Distance to the site's neighbours and density of states near the Fermi level of point defects in crystals that contain arsenic

For 8 point defects in crystals that contain arsenic, the table gives the distance to the site's neighbours and density of states near the Fermi level as calculated with WC in SIESTA 5.4.2.

```json
[
  {"crystal": "CaFe2As2", "crystal structure": "I4/mmm", "defect": "25% Ru", "mean distance to neighbours (Å)": 2.3900, "DOS within 0.4 eV of the Fermi level (states/eV per atom)": 0.616},
  {"crystal": "Fe2AsCl", "crystal structure": "–", "defect": "25% Te, sheet", "mean distance to neighbours (Å)": 2.5650, "DOS within 0.4 eV of the Fermi level (states/eV per atom)": 0.559},
  {"crystal": "BaPd2As2", "crystal structure": "P4/mmm", "defect": "25% Sb", "mean distance to neighbours (Å)": 2.7571, "DOS within 0.4 eV of the Fermi level (states/eV per atom)": 0.476},
  {"crystal": "Rh2As", "crystal structure": "antifluorite", "defect": "25% Sb", "mean distance to neighbours (Å)": 2.5854, "DOS within 0.4 eV of the Fermi level (states/eV per atom)": 0.438},
  {"crystal": "SrPd2As2", "crystal structure": "P4/mmm", "defect": "25% In", "mean distance to neighbours (Å)": 2.7662, "DOS within 0.4 eV of the Fermi level (states/eV per atom)": 0.378},
  {"crystal": "Ba2Pd4BiAs3", "crystal structure": "I4mm", "defect": "25% Cu", "mean distance to neighbours (Å)": 2.5665, "DOS within 0.4 eV of the Fermi level (states/eV per atom)": 0.374},
  {"crystal": "Li2AlAuAs2", "crystal structure": "R3m", "defect": "12.5% Cd", "mean distance to neighbours (Å)": 3.0139, "DOS within 0.4 eV of the Fermi level (states/eV per atom)": 0.157},
  {"crystal": "GaIn3AsN3", "crystal structure": "Pm", "defect": "16.7% Cd", "mean distance to neighbours (Å)": 2.2183, "DOS within 0.4 eV of the Fermi level (states/eV per atom)": 0.098}
]
```

The density of states near the Fermi level ranges from 0.098 states/eV per atom for GaIn3AsN3 with 16.7% Cd to 0.616 states/eV per atom for CaFe2As2 with 25% Ru. For these crystals, the distance to the site's neighbours does not follow the density of states near the Fermi level in any clear way.